Crystals that contain platinum compared by density of states near the Fermi level, formation energy and Fermi velocity

Below are calculated values of density of states near the Fermi level, formation energy and Fermi velocity for 15 crystals that contain platinum. The calculations used LDA in GPAW. The mean atomic mass is given for reference. It follows from the formula alone.

```
crystal                DOS within 0.2 eV of the Fermi level (states/eV per atom)  mean atomic mass (u)  formation energy (eV/atom)  mean Fermi velocity (×10⁵ m/s)
NbPt (Pmma)                                                                 0.81                   144                       -0.67                           4.277
Al2CuPt (P4/mmm)                                                            0.24                    78                       -0.61                          10.591
NbAlCuPt (F-43m)                                                            0.59                    95                       -0.43                           4.163
TaAlCuPt (F-43m)                                                            0.49                   117                       -0.40                           4.787
Pt3Sn (Cu3Au type)                                                          0.30                   176                       -0.40                           3.192
VGaPt2 (Heusler)                                                            1.20                   128                       -0.37                           2.556
TiCu2Pt (Heusler)                                                           1.11                    93                       -0.34                           2.900
PtBi (NiAs type)                                                            0.45                   202                       -0.27                           9.051
ZnNiPt2 (C2/m)                                                              0.91                   129                       -0.26                           3.456
PtBi2 (CdI2 type)                                                           0.60                   204                       -0.21                           8.931
InNiPt2 (C2/m)                                                              0.73                   141                       -0.21                           4.087
CdNiPt2 (C2/m)                                                              0.98                   140                       -0.12                           3.319
PtSiGe (half-Heusler)                                                       0.41                    99                       -0.04                           8.751
Co3Pt (Cu3Au type)                                                          1.27                    93                       -0.02                           3.253
Ag3Pt (Cu3Au type)                                                          0.34                   130                        0.01                           8.476
```

Co3Pt has the highest density of states near the Fermi level in the table, at 1.27 states/eV per atom. Al2CuPt has the lowest, at 0.24 states/eV per atom. Crystals with a higher density of states near the Fermi level mostly have a lower Fermi velocity. The tendency has exceptions. NbPt and Pt3Sn do not fit the tendency. The density of states near the Fermi level is 0.81 states/eV per atom for NbPt and 0.30 states/eV per atom for Pt3Sn. The Fermi velocity is 4.277 ×10⁵ m/s for NbPt and 3.192 ×10⁵ m/s for Pt3Sn, so the Fermi velocity of NbPt is higher. NbAlCuPt and PtBi2 have nearly the same density of states near the Fermi level, at 0.59 states/eV per atom and 0.60 states/eV per atom. Their Fermi velocity differs clearly, at 4.163 ×10⁵ m/s and 8.931 ×10⁵ m/s. Split the table into the 3 crystals that contain aluminium and the rest. The mean density of states near the Fermi level is 0.44 states/eV per atom for the first group and 0.76 states/eV per atom for the second.